What follows is a table of band gaps for 9 crystals of space group R-3m, computed with VASP at the r2SCANh level. The calculations start from crystal structures that had previously been relaxed with HSE06. The mean atomic mass in the table is not a result of the calculations but follows directly from the chemical formula.

```
crystal  mean atomic mass (u)  band gap (eV)
GaAgO2                  52.40          1.850
ScAuO2                  68.48          2.986
InAgO2                  63.67          1.460
ScAuSe2                 99.97          1.704
BaSiF6                  34.93          9.750
BaGeF6                  40.49          8.114
SrCaO2                  39.92          4.713
ScAuTe2                124.28          1.080
BaSnF6                  46.25          7.160
```

Across the table, crystals with a higher mean atomic mass tend to have a smaller band gap, although the trend is not strict. An example that runs the other way is ScAuO2, whose mean atomic mass of 68.48 u is higher than the 52.40 u of GaAgO2, while its band gap, 2.986 eV, is larger than the 1.850 eV found for GaAgO2. The band gap ranges from 1.080 eV for ScAuTe2 up to 9.750 eV for BaSiF6. In the series BaSiF6 9.750 eV, BaGeF6 8.114 eV, BaSnF6 7.160 eV, where only one element changes as it moves down its group, the band gap falls at every step.